**Computed ionisation energy and band gap across films that contain carbon**

Collected here are the ionisation energy and band gap of 8 films that contain carbon, as obtained from r2SCAN calculations in VASP.

```
crystal          crystal structure              film  ionisation energy (eV)  band gap (eV)
Cs2PtC2(11-20)               P-3m1            11.5 Å                    1.81            1.1
Ba2Li2CS(11-20)              P-6m2             6.2 Å                    2.38            0.3
Na2PdC2(11-20)               P-3m1             4.5 Å                    3.25            1.5
ZrSiC2(11-20)                  R3m             9.9 Å                    3.65            1.0
HfSiC2(11-20)                  R3m             8.3 Å                    3.84            1.0
K4HfCS6(010)                  Imm2             5.7 Å                    4.16            2.2
SnC(110)               zinc blende   7.2 Å, H-capped                    4.71            2.4
SiC(10-10)                wurtzite  16.0 Å, H-capped                    5.10            2.9
```

Of all the entries, SiC(10-10) reaches the largest band gap and Ba2Li2CS(11-20) the smallest band gap, at 2.9 eV and 0.3 eV respectively. Where the band gap is larger, the ionisation energy is mostly higher too. An exception to the tendency is found in Na2PdC2(11-20) and HfSiC2(11-20), where the band gap is larger for Na2PdC2(11-20) (1.5 eV versus 1.0 eV) while the ionisation energy of Na2PdC2(11-20) is lower (3.25 eV versus 3.84 eV).